Computed maximum atomic spin moment, surface energy and mean nearest-neighbour distance of films with (11-20) faces

For 6 films with (11-20) faces, maximum atomic spin moment, surface energy and mean nearest-neighbour distance were calculated with PBE in VASP 6.6.1. The table sums up what came out.

| crystal | crystal structure | film | max. spin moment of an atom (μB) | surface energy (J/m²) | mean nearest-neighbour distance (Å) |
|---|---|---|---|---|---|
| MnCdTe2(11-20) | R3m | 9.2 Å | 4.32 | 0.25 | 2.7313 |
| FeNiPt(11-20) | P3m1 | 6.7 Å | 3.06 | 1.93 | 2.4636 |
| CoRh(11-20) | WC type | 9.3 Å | 2.07 | 2.28 | 2.5013 |
| CoAg(11-20) | R-3m | 6.8 Å | 1.87 | 1.05 | 2.5052 |
| AlCoCu(11-20) | P3m1 | 4.0 Å | 1.57 | 1.54 | 2.4226 |
| MgNiO2(11-20) | R-3m | 6.0 Å | 1.47 | 1.82 | 2.0096 |

The mean nearest-neighbour distance is largest for MnCdTe2(11-20), at 2.7313 Å, and smallest for MgNiO2(11-20), at 2.0096 Å. Sorting by maximum atomic spin moment mostly sorts by mean nearest-neighbour distance as well: crystals with a larger maximum atomic spin moment generally show a larger mean nearest-neighbour distance. FeNiPt(11-20) and CoAg(11-20) are a case where it does not hold. FeNiPt(11-20) has 3.06 μB for maximum atomic spin moment and CoAg(11-20) has 1.87 μB, yet the mean nearest-neighbour distance of FeNiPt(11-20) is smaller, at 2.4636 Å against 2.5052 Å.